In this table you will find 8 crystals that contain gold. I computed their density, elastic constant C12 and shear modulus with EAM, running LAMMPS.

```
crystal,structure,density (g/cm³),C12 (GPa),shear modulus (GPa)
AlAu3,Cu3Au type,15.121,124.8,26
Ag2Au7,P-31m,17.446,132.4,31
Au5Pt3,P4mm,19.944,145.7,33
MgAuPd6,P4/mmm,11.384,137.1,35
Fe2Ni3Au3,P-4m2,13.607,126.0,37
AuPd4,R-3m,13.621,155.5,42
FeAuPd6,P4/mmm,12.640,170.7,49
Ni7Au,Fm-3m,10.845,141.9,69
```

If I compare two crystals from the table, the one with the higher density more often than not has the lower shear modulus. Compare Au5Pt3 and AlAu3. The density is 19.944 g/cm³ for Au5Pt3 and 15.121 g/cm³ for AlAu3, the shear modulus 33 GPa and 26 GPa. Here the crystal with the higher density has the higher shear modulus, contrary to the trend. Of the crystals in the table, 3 contain palladium. Their mean density is 12.548 g/cm³, against 15.393 g/cm³ for the remaining ones. At one end of the range in density stands Au5Pt3 with 19.944 g/cm³, at the other Ni7Au with 10.845 g/cm³.